Films that contain silicon: calculated density of states near the Fermi level, surface energy and work function

Calculations with LDA in Quantum ESPRESSO give the density of states near the Fermi level, surface energy and work function listed below for 10 films that contain silicon.

```
crystal	crystal structure	film	DOS within 0.2 eV of the Fermi level (states/eV per atom)	surface energy (J/m²)	work function (eV)
PdPtSi2(010)	Pmn2_1	11.1 Å	0.3	1.91	5.1
CoNiSi2(010)	Pmn2_1	5.1 Å	0.9	3.01	5.1
NiSi(100)	Pnma	10.1 Å	0.4	2.57	5.0
Co2NiSi6(11-20)	P-3m1	3.8 Å	0.5	1.90	5.0
Ni2SiGe(010)	Pmc2_1	16.8 Å	0.4	2.39	4.7
TiSi2(001)	Cmcm	5.3 Å	0.5	2.06	4.7
TiTaSi4(100)	Pmma	3.6 Å	0.7	1.94	4.6
WMoSi4(110)	P4/mmm	9.0 Å	0.4	2.57	4.5
HfTiSi3Ge(100)	C2	6.4 Å	0.6	1.98	4.4
Hf2Si(101)	I4/mcm	14.0 Å	0.6	2.48	3.7
```

The highest surface energy in the table belongs to CoNiSi2(010), at 3.01 J/m², and the lowest to Co2NiSi6(11-20), at 1.90 J/m². Knowing the density of states near the Fermi level of a crystal in this table gives no clear indication of its surface energy. For the 3 crystals that contain titanium, the surface energy averages 1.99 J/m². The other crystals average 2.40 J/m².